For 9 crystals that contain tellurium, we calculated the density and band gap with PBEsol, using Quantum ESPRESSO 7.5, and gathered the results in the table.

```
crystal    structure  density (g/cm³)  band gap (eV)
Tl2CdTe4         I-4             7.05          0.000
Cd5Te4Se      I4/mmm             7.38          0.000
GaHgTe2         R-3m             8.51          0.000
Sn2TeS          R-3m             6.10          0.000
ZnGeTe2       P4/mmm             6.79          0.000
Ge2TeS          R-3m             5.70          0.000
Cd5Te3Se2      I-4m2             5.75          0.411
Zn3CdTe4        P3m1             5.77          0.887
Be4TeO7        F-43m             4.16          1.376
```

Of all the crystals here, GaHgTe2 has the highest density (8.51 g/cm³) and Be4TeO7 the lowest (4.16 g/cm³). There is a clear tendency here for a larger band gap to come with a lower density. Not every crystal fits. Zn3CdTe4 has a band gap of 0.887 eV and Ge2TeS one of 0.000 eV, so the band gap of Zn3CdTe4 is larger. Yet the density of Zn3CdTe4 is higher: 5.77 g/cm³ against 5.70 g/cm³.